This table lists the density and volume per atom of 13 elemental crystals. All values were calculated with RPBE in VASP 6.6.1.

| crystal | density (g/cm³) | volume per atom (Å³) |
|---|---|---|
| Sc (I4/mmm) | 2.9 | 25.8 |
| Sb (I4/mmm) | 7.2 | 28.1 |
| Cd (P6/mmm) | 7.3 | 25.5 |
| Fe (diamond) | 6.3 | 14.8 |
| Ir (hcp) | 21.6 | 14.8 |
| Ca (P6/mmm) | 1.5 | 45.0 |
| Na (fcc) | 1.0 | 39.7 |
| Ga (diamond) | 4.3 | 26.6 |
| Hf (fcc) | 12.8 | 23.1 |
| Ga (P6_3/mmc) | 5.9 | 19.7 |
| Te (hcp) | 6.5 | 32.6 |
| Fe (Fmmm) | 7.9 | 11.7 |
| Ba (Pm-3n) | 3.2 | 70.2 |

Which crystal has the highest density? It is Ir, at 21.6 g/cm³. The lowest belongs to Na, at 1.0 g/cm³. The volume per atom and the density tend to move in opposite directions in this table. A crystal with a larger volume per atom will most often have a lower density. A few may break the pattern. The trend does not hold for every pair. Compare Sb with Ga (P6_3/mmc). The volume per atom of Sb is 28.1 Å³, that of Ga (P6_3/mmc) is 19.7 Å³. But the density of Sb is higher, at 7.2 g/cm³ against 5.9 g/cm³. The volume per atom of Sb is larger than that of Ga (P6_3/mmc). Still, Sb is denser. This is fully explained by mass. The mean atomic mass is 121.8 u for Sb and 69.7 u for Ga (P6_3/mmc).